Table of minimum direct gaps, crystals with the rock-salt structure

For 16 crystals with the rock-salt structure, the minimum direct gaps were calculated with G0W0@PBE using VASP 6.6.1. The results are collected in the following table. Structural relaxation was carried out separately, with PBE, before the present calculations. The mean atomic mass is not a product of the calculations. It is fixed by the chemical formula.

```
crystal,minimum direct gap (eV),mean atomic mass (u)
LiF,13.142,12.97
NaF,10.341,20.99
KF,9.507,29.05
RbF,8.803,52.23
LiCl,8.782,21.20
CsF,8.379,75.95
NaCl,7.853,29.22
RbBr,6.870,82.69
SrO,5.091,51.81
SrS,4.512,59.84
SrSe,4.194,83.30
TlCl,3.943,119.91
SrTe,3.682,107.61
BaS,3.662,84.70
TlBr,3.578,142.14
BaSe,3.462,108.15
```

LiF shows the largest minimum direct gap, 13.142 eV, whereas BaSe shows the smallest, 3.462 eV. There is a general tendency for the mean atomic mass to be lower in crystals whose minimum direct gap is larger. The tendency does not hold for CsF and SrO. Although the minimum direct gap of CsF is larger (8.379 eV, compared with 5.091 eV), its mean atomic mass of 75.95 u is higher than the 51.81 u of SrO. The same departure is seen for RbF relative to NaCl. Although RbF has the larger minimum direct gap (8.803 eV against 7.853 eV for NaCl), its mean atomic mass, 52.23 u, is higher than that of NaCl, which is 29.22 u. For LiF 13.142 eV, NaF 10.341 eV, KF 9.507 eV, RbF 8.803 eV, CsF 8.379 eV, which differ only by one element taken down its group, the minimum direct gap falls from each member to the next.